**Volume per atom and minimum direct gap of crystals that contain hafnium**

Calculated volume per atom and minimum direct gap of 10 crystals that contain hafnium (SCAN, GPAW 26.7.0). The mean atomic mass is not calculated but follows from the formula.

| crystal | structure | mean atomic mass (u) | volume per atom (Å³) | minimum direct gap (eV) |
|---|---|---|---|---|
| HfInAu | half-Heusler | 163.4 | 21.59 | 1.21 |
| HfNiSn | half-Heusler | 118.6 | 18.30 | 1.40 |
| HfNiGe | half-Heusler | 103.3 | 16.10 | 1.45 |
| HfC | zinc blende | 95.3 | 15.69 | 0.56 |
| Sr2HfPbO6 | I4/m | 65.7 | 14.07 | 3.03 |
| HfSiC2 | R3m | 57.6 | 13.05 | 1.58 |
| ZrHfO4 | Cmmm | 55.6 | 12.58 | 4.24 |
| CsKHfH6O6 | R3 | 30.2 | 11.69 | 5.60 |
| HfO2 | fluorite | 70.2 | 10.67 | 4.25 |
| HfSiO4 | Cmmm | 45.1 | 10.13 | 2.47 |

A higher mean atomic mass tends to go with a larger volume per atom, with some exceptions. The trend does not hold for HfO2 and HfSiC2. HfO2 has the higher mean atomic mass, 70.2 u against 57.6 u, but its volume per atom is smaller, 10.67 Å³ against 13.05 Å³. The volume per atom ranges from 10.13 Å³ for HfSiO4 to 21.59 Å³ for HfInAu.